Each row gives the calculated lattice parameter c and minimum direct gap of one of 7 crystals with the wurtzite structure (PBE+D3(BJ), Quantum ESPRESSO).

```
crystal,c (Å),minimum direct gap (eV)
AlSb,7.141,1.030
CdS,6.758,1.155
GaAs,6.610,0.398
ZnSe,6.581,1.321
GaP,6.330,1.383
GaN,5.210,1.863
SiC,5.036,3.995
```

The minimum direct gap mostly falls as the lattice parameter c rises: a larger lattice parameter c tends to come with a smaller minimum direct gap. AlSb goes against this: its lattice parameter c is larger than that of GaAs (7.141 Å against 6.610 Å), yet its minimum direct gap is larger (1.030 eV against 0.398 eV). SiC has the largest minimum direct gap in the table, 3.995 eV, and GaAs the smallest, 0.398 eV. Replacing one element by the next in its group lowers the minimum direct gap each time: GaN 1.863 eV, GaP 1.383 eV, GaAs 0.398 eV.